## Density and volume per atom for a set of elemental crystals

We report the density and volume per atom of 12 elemental crystals. The values were obtained from PBE calculations in the unnamed code.

```
crystal  structure  density (g/cm³)  volume per atom (Å³)
Ta             hcp            16.03                 18.74
Bi            Immm            10.87                 31.93
Tl           Pm-3m             9.87                 34.38
Ag           Pm-3n             9.72                 18.43
In            Cmce             6.27                 30.43
C          diamond             3.50                  5.70
Al            C2/c             2.65                 16.89
Sr            C2/m             2.65                 55.01
Sr          P2_1/m             2.62                 55.62
Cs             fcc             1.89                116.55
Mg           Pm-3m             1.46                 27.56
Li          P4/mmm             0.57                 20.16
```

The density does not follow the volume per atom in any clear way here. The relation used here is density = mean atomic mass / volume per atom. With u and Å³ as units, the result times 1.6605 is the density in g/cm³. Of all crystals listed, Cs has the largest volume per atom (116.55 Å³), while C has the smallest volume per atom (5.70 Å³). Despite a similar volume per atom, 18.74 Å³ for Ta and 18.43 Å³ for Ag, the two crystals differ clearly in density: 16.03 g/cm³ against 9.72 g/cm³.